## Calculated lattice parameters a for a set of crystals of space group P-4m2 that contain platinum

This table gives calculated values of the lattice parameters a for 6 crystals of space group P-4m2 that contain platinum. The calculations used PBE and were carried out in GPAW. Of the quantities listed, the mean atomic mass alone is taken from the formula and not from the calculations.

| crystal | mean atomic mass (u) | a (Å) |
|---|---|---|
| Nb4Pt3P8 | 80.3 | 3.64 |
| Ti2PdPtSiGe | 83.0 | 4.19 |
| MnFeNi4Pt2 | 92.0 | 3.70 |
| Zn3Ni3AuPt | 95.5 | 3.77 |
| Ti2Pt2SiGe | 97.8 | 4.20 |
| GaIn3Pt2 | 134.1 | 4.49 |

Crystals with a larger lattice parameter a generally have a higher mean atomic mass as well, although the relation is not strict. A counterexample is provided by Ti2PdPtSiGe and MnFeNi4Pt2. With a lattice parameter a of 4.19 Å, Ti2PdPtSiGe exceeds the 3.70 Å of MnFeNi4Pt2 in this respect, yet its mean atomic mass is lower: 83.0 u, as opposed to 92.0 u for MnFeNi4Pt2. The values of the lattice parameter a span the interval between 3.64 Å, found for Nb4Pt3P8, and 4.49 Å, found for GaIn3Pt2.